Crystals of space group F-43m: volume per atom and formation energy

All values in the table are calculated results: the volume per atom and formation energy of 10 crystals of space group F-43m, obtained with PBE in VASP.

| crystal | volume per atom (Å³) | formation energy (eV/atom) |
|---|---|---|
| BaInCuH6 | 13.2 | -0.01 |
| Mn4Al13Ge4 | 15.7 | -0.14 |
| Er4MgCo | 25.1 | -0.16 |
| Tb4ZnNi | 24.7 | -0.27 |
| MgIn4CdTe8 | 34.3 | -0.34 |
| Hf4NiRh | 18.8 | -0.48 |
| HfPt5 | 16.9 | -0.52 |
| MgZnIn4S8 | 22.6 | -0.71 |
| MgIn2N2F2 | 15.2 | -0.91 |
| NaLaMgMoO6 | 12.2 | -2.51 |

Knowing the volume per atom of a crystal in this table does not tell us much about its formation energy. The volume per atom ranges from 12.2 Å³ for NaLaMgMoO6 up to 34.3 Å³ for MgIn4CdTe8.

It is worth remembering that some of these crystals exist only on paper, and calculations of this kind do not show which ones can be made.